This table covers 16 crystals that contain silicon. For each, it gives the Debye temperature, elastic constant C44, elastic constant C12 and Young's modulus, calculated with SevenNet-l3i5 in SevenNet 0.13.0.

| crystal | elastic Debye temperature (K) | C44 (GPa) | C12 (GPa) | Young's modulus (GPa) |
|---|---|---|---|---|
| LiAlSi (P4/nmm) | 365.6 | 14.9 | 16.88 | 41.29 |
| PtSi5SnC5 (P3m1) | 518.9 | 51.8 | 128.17 | 195.26 |
| HfWSiC (R3m) | 316.9 | 75.1 | 113.19 | 166.84 |
| ZrW2Si2 (I4/mmm) | 297.5 | 50.4 | 148.98 | 141.77 |
| HfCoNiSi2 (I-4m2) | 346.6 | 62.4 | 185.38 | 144.18 |
| SrZrNi4Si4 (P4mm) | 348.9 | 47.8 | 61.55 | 103.37 |
| Ti3Co3SiGe2 (P-6) | 406.4 | 73.8 | 111.04 | 151.45 |
| SiSn2Pb (R3m) | 149.7 | 11.2 | 33.03 | 32.91 |
| VRuSi (half-Heusler) | 359.6 | 46.2 | 176.12 | 127.73 |
| SiGe3 (P-4m2) | 320.1 | 36.2 | 44.93 | 86.72 |
| Si4SnC5 (P3m1) | 752.5 | 95.0 | 149.85 | 277.91 |
| LiPtSi (half-Heusler) | 161.8 | 14.3 | 103.27 | 33.58 |
| TiMo2SiC4 (P3m1) | 338.7 | 11.5 | 155.14 | 81.05 |
| RuMoSi (half-Heusler) | 227.1 | 37.2 | 198.69 | 64.06 |
| Si2Ge3Sn (P3m1) | 290.3 | 25.9 | 48.30 | 74.94 |
| Si3Sn4C (P3m1) | 261.0 | 22.3 | 40.23 | 65.16 |

The highest Young's modulus in the table belongs to Si4SnC5 (277.91 GPa). The lowest Young's modulus belongs to SiSn2Pb (32.91 GPa). Crystals with a higher Young's modulus tend to have a higher elastic constant C44. An exception is TiMo2SiC4. Its Young's modulus of 81.05 GPa is higher than the 64.06 GPa of RuMoSi. Its elastic constant C44 of 11.5 GPa is lower than the 37.2 GPa of RuMoSi. PtSi5SnC5 and Ti3Co3SiGe2 also break the trend. PtSi5SnC5 has the higher Young's modulus (195.26 GPa vs. 151.45 GPa), yet its elastic constant C44 is lower than that of Ti3Co3SiGe2 (51.8 GPa vs. 73.8 GPa). The 5 crystals that contain carbon have a mean Young's modulus of 157.24 GPa. The others have a mean of 91.09 GPa.